**Crystals of four elements compared by degree of spin polarisation near the Fermi level and net spin moment per atom**

Below are degree of spin polarisation near the Fermi level and net spin moment per atom of 13 crystals of four elements. None of the values is measured. They were computed in SIESTA with optB88-vdW. The geometries are PBE-relaxed.

| crystal | degree of spin polarisation (%) | net moment per atom (μB) |
|---|---|---|
| Mn3CoNiPd (P4mm) | 4.7 | 2.24 |
| MnFe3Ni3Pd (P4mm) | 52.9 | 1.76 |
| MnCrAlSb (P2_1) | 8.0 | 0.80 |
| LiScMn2O4 (P4/mmm) | 61.4 | 0.80 |
| LiScFe2O4 (P4/mmm) | 59.4 | 0.70 |
| Sr2CoIrO6 (I4/m) | 39.1 | 0.55 |
| KTi2FeO6 (P4/mmm) | 93.3 | 0.50 |
| La2TiFeO6 (P4/mmm) | 41.9 | 0.30 |
| Sr2ZrRuO6 (I4/m) | 94.5 | 0.20 |
| ZrRuPb2O6 (I4/m) | 88.7 | 0.20 |
| Sr2PdIrO6 (I4/m) | 10.0 | 0.17 |
| SrMgVO4 (I4mm) | 84.0 | 0.12 |
| AlCoRuSn (P4mm) | 1.1 | 0.09 |

For net spin moment per atom, Mn3CoNiPd leads with 2.24 μB. AlCoRuSn comes last with 0.09 μB. Knowing the degree of spin polarisation near the Fermi level of a crystal here says little about its net spin moment per atom. A mean net spin moment per atom of 1.40 μB holds for the 4 crystals that contain manganese. The remaining ones average 0.31 μB.